We calculated the density, formation energy and mean nearest-neighbour distance of 17 crystals that contain tantalum. The method was r2SCAN, and the program was VASP 6.6.1. The mean atomic mass is not a calculated result. It follows directly from the chemical formula.

```
crystal        structure  density (g/cm³)  mean atomic mass (u)  formation energy (eV/atom)  mean nearest-neighbour distance (Å)
TaRuSb      half-Heusler           11.486                 134.6                     -0.4644                               2.6664
TaWMo4              Cmmm           12.883                 124.8                     -0.0465                               2.7247
Ta5NbN6               Cm           13.098                  90.1                     -1.3748                               2.0828
Ta5B6               Cmmm           13.720                  88.1                     -0.8292                               2.0938
TaNb3As2N2          Pmm2            9.345                  79.7                     -0.7184                               2.3993
Ta5V2SiC6            R3m           11.475                  79.1                     -0.6038                               2.1966
TaNbN2              Pmma           11.770                  75.5                     -1.3100                               2.2080
HfTaO4           P-42_1m            9.661                  70.6                     -3.2869                               2.0355
NaTaP2              R-3m            5.750                  66.5                     -0.6300                               2.6215
Ta2O5               Pmm2            8.409                  63.1                     -3.0727                               1.9366
TaP4              P4/mmm            6.078                  61.0                     -0.2273                               2.2924
LuScTa2O8             Cm            6.862                  59.2                     -3.4719                               1.9519
Ti2TaSiC2           P3m1            7.397                  54.8                     -0.8820                               2.2302
TaAsO4             P-4m2            7.999                  53.3                     -1.9821                               2.0175
Ta2VB6              R-3m           10.053                  53.1                     -0.6847                               1.9583
TaO4              P4/mcc            7.723                  49.0                     -1.2233                               1.6246
TaAlO4              P2_1            7.659                  45.3                     -3.1414                               1.9043
```

Of all crystals listed, TaWMo4 has the highest formation energy (-0.0465 eV/atom). LuScTa2O8 has the lowest formation energy (-3.4719 eV/atom). There is a tendency for mean nearest-neighbour distance and formation energy to move in the same direction. Crystals with a larger mean nearest-neighbour distance mostly show a higher formation energy. An example against the trend is HfTaO4. Its mean nearest-neighbour distance of 2.0355 Å exceeds the 1.6246 Å of TaO4. Its formation energy of -3.2869 eV/atom is nonetheless lower than that of TaO4, which is -1.2233 eV/atom. The tendency also fails for TaNbN2 compared with Ta2VB6. The mean nearest-neighbour distance is 2.2080 Å for TaNbN2 and 1.9583 Å for Ta2VB6, so TaNbN2 has the larger mean nearest-neighbour distance. The formation energy is -1.3100 eV/atom for TaNbN2 and -0.6847 eV/atom for Ta2VB6, so that of TaNbN2 is lower.